# Calculated band gap, formation energy and Fermi velocity of crystals of two elements

The band gap, formation energy and Fermi velocity of 9 crystals of two elements are given below. These values come from calculations with r2SCAN+D3(BJ)-ATM in the unnamed plane-wave code.

<table>
<tr><th>crystal</th><th>band gap (eV)</th><th>formation energy (eV/atom)</th><th>mean Fermi velocity (×10⁵ m/s)</th></tr>
<tr><td>SrGa2 (P6/mmm)</td><td>0.0</td><td>-0.6100</td><td>5.75</td></tr>
<tr><td>TaC (zinc blende)</td><td>0.0</td><td>-0.2351</td><td>7.60</td></tr>
<tr><td>ThSb (CsCl type)</td><td>0.0</td><td>-0.9391</td><td>4.36</td></tr>
<tr><td>NbS (NiAs type)</td><td>0.0</td><td>-1.1727</td><td>5.61</td></tr>
<tr><td>Al2Sn (antifluorite)</td><td>0.0</td><td>0.4008</td><td>8.18</td></tr>
<tr><td>HgSe (rock salt)</td><td>0.0</td><td>-0.1360</td><td>6.28</td></tr>
<tr><td>SrGe2 (P6/mmm)</td><td>0.0</td><td>-0.4996</td><td>7.30</td></tr>
<tr><td>GaS (zinc blende)</td><td>0.0</td><td>-0.2392</td><td>3.86</td></tr>
<tr><td>TiTe (WC type)</td><td>0.0</td><td>-0.7548</td><td>2.06</td></tr>
</table>

For Al2Sn the formation energy is 0.4008 eV/atom, the highest value in the table. For NbS it is -1.1727 eV/atom, the lowest value. There is a general trend between the Fermi velocity and the formation energy. It is not strict, but a higher Fermi velocity mostly means a higher formation energy. An example against the trend is SrGa2 compared with GaS. With 5.75 ×10⁵ m/s against 3.86 ×10⁵ m/s, SrGa2 has the higher Fermi velocity. Its formation energy, however, is lower: -0.6100 eV/atom against -0.2392 eV/atom. Next, compare NbS with TiTe. This comparison also goes against the tendency. The Fermi velocity is 5.61 ×10⁵ m/s for NbS and 2.06 ×10⁵ m/s for TiTe, so the Fermi velocity of NbS is higher. The formation energy is -1.1727 eV/atom for NbS and -0.7548 eV/atom for TiTe. Thus the formation energy of NbS is lower than that of TiTe.